Crystals of space group Cmcm that contain oxygen and their formation energy and band gap

We consider here 9 crystals of space group Cmcm that contain oxygen, whose formation energy and band gap were computed with PBEsol in GPAW and are listed in the table that follows. It should be borne in mind that the mean atomic mass follows from the formula rather than from the calculations.

```
crystal  formation energy (eV/atom)  mean atomic mass (u)  band gap (eV)
K2TeOF4                       -2.32                 37.22          4.903
MgSb2O5                       -1.62                 43.48          0.000
AgNbO3                        -1.89                 49.75          0.845
TaNbO5                        -2.64                 50.55          1.287
MgHf2O5                       -3.31                 57.66          4.845
MgBi2O5                       -1.40                 65.28          0.000
BaCoSeO                       -1.38                 72.81          0.000
Hf3N2O3                       -2.75                 76.44          3.220
CoPbSeO                       -0.45                 90.28          0.000
```

A higher formation energy tends to go with a smaller band gap in this table. The tendency does not hold for K2TeOF4 and Hf3N2O3. Although the formation energy of K2TeOF4 is higher (-2.32 eV/atom as against -2.75 eV/atom), its band gap of 4.903 eV is larger than the 3.220 eV of Hf3N2O3.